## Density and volume per atom across crystals of two elements

We calculated the density and volume per atom of 11 crystals of two elements. The method was PBE+TS, and the runs were done in VASP. Keep in mind that the mean atomic mass is not computed. It is fixed by the formula.

```
crystal	density (g/cm³)	mean atomic mass (u)	volume per atom (Å³)
TiO2 (P4_2/mnm)	4.2	26.6	10.5
YSb (rock salt)	6.0	105.3	29.1
AlCl (rock salt)	1.9	31.2	27.4
ZrN (rock salt)	7.4	52.6	11.8
HgSe (zinc blende)	7.8	139.8	29.6
ScF3 (ReO3 type)	2.5	25.5	16.7
CaCl2 (rutile)	2.2	37.0	27.6
BeTe (zinc blende)	5.1	68.3	22.4
HfC (rock salt)	13.1	95.3	12.0
TiC (WC type)	4.8	29.9	10.3
CdO (rock salt)	8.0	64.2	13.3
```

- Put the density next to the mean atomic mass. Where the density is higher, the mean atomic mass is mostly higher as well.
- Compare CdO with YSb. The density is 8.0 g/cm³ for CdO and 6.0 g/cm³ for YSb. The mean atomic mass is 64.2 u for CdO and 105.3 u for YSb. So here the trend breaks, since the mean atomic mass of CdO is lower.
- YSb has the heavier atoms, yet it is less dense than CdO. The reason is that its atoms take up more room. Its volume per atom is 29.1 Å³, against 13.3 Å³ for CdO. Density is mean atomic mass over volume per atom. So the extra volume outweighs the extra mass.
- In the table, HfC has the highest density. That value is 13.1 g/cm³. At the other end sits AlCl, with 1.9 g/cm³.